Density of states near the Fermi level and work function of films with (100) faces

The table lists density of states near the Fermi level and work function for 16 films with (100) faces. All values were calculated with optB88-vdW in SIESTA. Before these calculations, the structures had been relaxed with PBEsol.

```
crystal         crystal structure                    film  DOS within 0.2 eV of the Fermi level (states/eV per atom)  work function (eV)
ZrCuSiAs(100)              P4/nmm                   9.1 Å                                                       0.40               4.515
Si2Ge2SnC(100)               Imm2                   7.2 Å                                                       0.27               4.788
TiGe2(100)                   Fddd                   6.3 Å                                                       0.84               4.003
PtSi(100)                    Pnma                   5.6 Å                                                       0.57               5.151
LaFeSi(100)                     –  8 Å, La at the surface                                                       1.18               3.018
Co4NiPt2(100)                C2/m                   4.2 Å                                                       1.35               4.891
PdPtSiGe(100)              Pmn2_1                   7.1 Å                                                       0.39               4.716
Ni3Ru(100)                   Pmmn                   4.1 Å                                                       1.79               5.177
Si5Ge3C2(100)               I-4m2                   7.2 Å                                                       0.19               4.804
ReMo4(100)                   C2/m                  12.7 Å                                                       0.84               3.849
Al6Co(100)                 I4/mmm                   5.6 Å                                                       0.49               4.050
LiIr3(100)                   Imm2                   4.0 Å                                                       1.28               4.160
TiNiGe2(100)               Pmn2_1                   9.7 Å                                                       0.56               4.265
CoPd(100)                    Pmmn                   4.0 Å                                                       1.31               4.473
LaYFe2Si2(100)                  –   8 Å, Y at the surface                                                       0.80               3.075
BaSi(100)                    Cmcm                   5.0 Å                                                       0.73               0.394
```

The density of states near the Fermi level and the work function show no clear relation in this table. For the work function, BaSi(100) marks the low end of the table and Ni3Ru(100) the high end.